# Table of maximum zone-centre phonon frequency without LO shift, minimum optical phonon frequency, band gap and volume per atom: crystals that contain sulfur

The maximum zone-centre phonon frequency without LO shift, minimum optical phonon frequency, band gap and volume per atom below were calculated for 12 crystals that contain sulfur with revPBE, using SIESTA.

```
crystal  structure  max. phonon at Γ, no LO shift (cm⁻¹)  min. optical phonon at Γ (cm⁻¹)  band gap (eV)  volume per atom (Å³)
Co2NiS4       C2/m                                 370.0                              127           0.00                  14.7
Mg2SeS      Pmn2_1                                 332.8                               70           2.64                  26.2
Zn2SeS      Pmn2_1                                 289.9                               70           1.49                  23.1
KBiS2         R-3m                                 239.7                               68           1.44                  29.1
AgBiS2        R-3m                                 234.5                               60           0.59                  23.5
CdZnS2        P3m1                                 298.7                               53           1.49                  24.1
CaCdSeS       Pmm2                                 264.7                               49           1.83                  31.7
CdSnSeS       Pmm2                                 202.5                               39           0.57                  33.6
TlBiS2        R-3m                                 229.7                               36           0.67                  29.1
ZnPbS2        P3m1                                 284.1                               32           1.13                  28.5
Pb2SeS        P3m1                                 189.1                               30           0.49                  30.4
Pb2SeS        Pmm2                                  98.0                              -33           0.72                  30.1
```

As maximum zone-centre phonon frequency without LO shift rises, minimum optical phonon frequency mostly rises too. Against this tendency, the maximum zone-centre phonon frequency without LO shift of ZnPbS2 exceeds that of AgBiS2 (284.1 cm⁻¹ against 234.5 cm⁻¹), while its minimum optical phonon frequency is lower: 32 cm⁻¹ against 60 cm⁻¹. For the 3 crystals that contain lead, the mean maximum zone-centre phonon frequency without LO shift comes to 190.4 cm⁻¹. The remaining crystals give 273.6 cm⁻¹.

With revPBE, volumes tend to come out slightly too large and densities slightly too low. Imaginary frequencies are listed as negative values. Where one appears, the structure is not stable in this form.